# Point defects in crystals that contain hafnium: change in volume per atom and distance to the site's neighbours

This entry records calculated change in volume per atom and distance to the site's neighbours for 13 point defects in crystals that contain hafnium. All values were obtained with PET-OMat-S as implemented in UPET 0.3.1.

```
crystal     crystal structure                      defect  change in volume (%)  mean distance to neighbours (Å)
Hf2Au                  I4/mmm                      10% Nb                  -1.1                            3.078
HfFe2             cubic Laves                      25% Zr                   1.0                            2.927
BaHfGe2Cl                  Cc                      25% Sn                   4.3                            2.890
ZrHf2Ti4N7               I4mm                    7.14% Cl                   6.3                            2.612
Zr2HfCN2                 P3m1                     12.5% P                   4.2                            2.467
Zr3HfN4                  Pmmm                    8.33% Bi                   2.4                            2.407
ZrHf2TiN4                P2/m                     6.25% O                   0.4                            2.361
Hf2Ti2AlN3           P6_3/mmc                      25% Zr                   0.5                            2.283
ZrHfN2                    P-1   W-doped, cell of 32 atoms                  -1.1                            2.279
Hf2Ti2CN3                 R3m                    12.5% Zr                   0.2                            2.255
HfO2                 P4_2/nmc                       25% F                   2.7                            2.211
Ba2ZrHfO6              P4/mmm  In-doped, cell of 40 atoms                   0.8                            2.178
HfTiO4                 P2_1/m                     12.5% F                   1.0                            2.038
```

The change in volume per atom and the distance to the site's neighbours do not appear to be related in any clear way here.